For 10 crystals of space group Cmc2_1 that contain oxygen, the table reports the minimum direct gaps as calculated with r2SCAN in VASP 6.6.1. Before these calculations, a relaxation with PBE fixed the crystal structures. The mean atomic mass listed here derives from the formula and needs no calculation.

| crystal | mean atomic mass (u) | minimum direct gap (eV) |
|---|---|---|
| Na2NiO2 | 27 | 1.7 |
| Ti2N2O | 28 | 2.4 |
| ScNbO4 | 34 | 3.3 |
| Cs2PbO3 | 87 | 1.8 |
| Rb2PbO3 | 71 | 1.7 |
| La2Ti2O7 | 44 | 3.5 |
| Ge2N2O | 38 | 3.2 |
| K2PbO3 | 56 | 1.7 |
| LaTaO4 | 64 | 4.0 |
| ScTaO4 | 48 | 3.9 |

Knowing the mean atomic mass of a crystal here says little about its minimum direct gap. A mean minimum direct gap of 1.7 eV holds for the 3 crystals that contain lead, against 3.1 eV for the rest.